# Calculated mean nearest-neighbour distance, work function and density of states near the Fermi level for sheets that contain oxygen

The 9 sheets that contain oxygen in this table are compared by mean nearest-neighbour distance, work function and density of states near the Fermi level. The calculations used PBEsol and were run in VASP.

| crystal | mean nearest-neighbour distance (Å) | work function (eV) | DOS within 0.2 eV of the Fermi level (states/eV per atom) |
|---|---|---|---|
| Mo2GeO2 | 1.9842 | 4.776 | 0.9 |
| V2GeO2 | 1.9146 | 5.395 | 0.9 |
| FeClO | 2.0366 | 6.314 | 1.0 |
| IrMoO4 | 2.0180 | 6.536 | 0.4 |
| V2FeO6 | 1.9066 | 6.576 | 0.7 |
| CrCuO4 | 1.8204 | 6.983 | 0.4 |
| Pt2WO6 | 2.0074 | 7.103 | 0.8 |
| NbMoO4 | 2.0288 | 7.377 | 0.3 |
| VO2 | 1.9298 | 7.742 | 0.6 |

- The density of states near the Fermi level ranges from 0.3 states/eV per atom for NbMoO4 to 1.0 states/eV per atom for FeClO.
- Sorted by density of states near the Fermi level, the crystals fall roughly into the reverse order by work function. A higher density of states near the Fermi level usually comes with a smaller work function.
- Compare Pt2WO6 (density of states near the Fermi level 0.8 states/eV per atom, work function 7.103 eV) with IrMoO4 (density of states near the Fermi level 0.4 states/eV per atom, work function 6.536 eV). The density of states near the Fermi level is higher for Pt2WO6, but the work function is larger, contrary to the tendency.